These are calculated values, not measured ones: density of states near the Fermi level and mean nearest-neighbour distance for 20 films that contain nickel, computed with PBEsol using the unnamed plane-wave code.

| crystal | crystal structure | film | DOS within 0.2 eV of the Fermi level (states/eV per atom) | mean nearest-neighbour distance (Å) |
|---|---|---|---|---|
| Ni6Pt(11-20) | R-3m | 3.8 Å | 1.8 | 2.3408 |
| Ni4SiGe(010) | Pmn2_1 | 5.0 Å | 0.8 | 2.2840 |
| Ta2Ni3(110) | P4/nmm | 6.6 Å | 0.7 | 2.4870 |
| MnCoNiSi(110) | – | 8 Å, Ni at the surface | 0.5 | 2.3699 |
| NiPd(110) | P4/mmm | 5.6 Å | 1.7 | 2.5380 |
| Ni4Cu2Pt3(001) | – | 12 Å, Cu at the surface | 1.3 | 2.5317 |
| NiPtMo(100) | Imm2 | 4.0 Å | 1.2 | 2.4529 |
| Ni3Sn2Sb2(001) | C2/m | 15.3 Å | 0.5 | 2.5553 |
| MnNi3(311) | Cu3Au type | 4.2 Å | 1.2 | 2.3377 |
| Ba2NiPdAs2(11-20) | – | 9 Å, Ni at the surface | 1.0 | 2.6098 |
| Co3Ni2Ir(10-10) | P-3m1 | 4.4 Å | 1.5 | 2.3622 |
| TiNi4Mo(110) | C2/m | 7.5 Å | 0.9 | 2.4373 |
| NiSi(110) | Pnma | 8.4 Å | 0.4 | 2.2124 |
| NiPt3Si4(010) | P2_1/m | 7.1 Å | 0.4 | 2.3119 |
| HfNi2Si2(100) | I4/mmm | 7.4 Å | 0.8 | 2.3344 |
| FeNi2(110) | I4/mmm | 8.7 Å | 1.0 | 2.4305 |
| MnNi2Sn(110) | Heusler | 6.3 Å | 0.6 | 2.5117 |
| Co3Ni2Ru(11-20) | P3m1 | 3.8 Å | 1.5 | 2.3230 |
| NiCu(10-10) | R-3m | 6.4 Å | 1.3 | 2.4048 |
| CoNiCu(110) | I4mm | 5.2 Å | 1.2 | 2.4069 |

Of all entries, Ba2NiPdAs2(11-20) has the largest mean nearest-neighbour distance (2.6098 Å), while the mean nearest-neighbour distance of NiSi(110) is smallest (2.2124 Å). The mean nearest-neighbour distance does not follow the density of states near the Fermi level in any clear way across these crystals.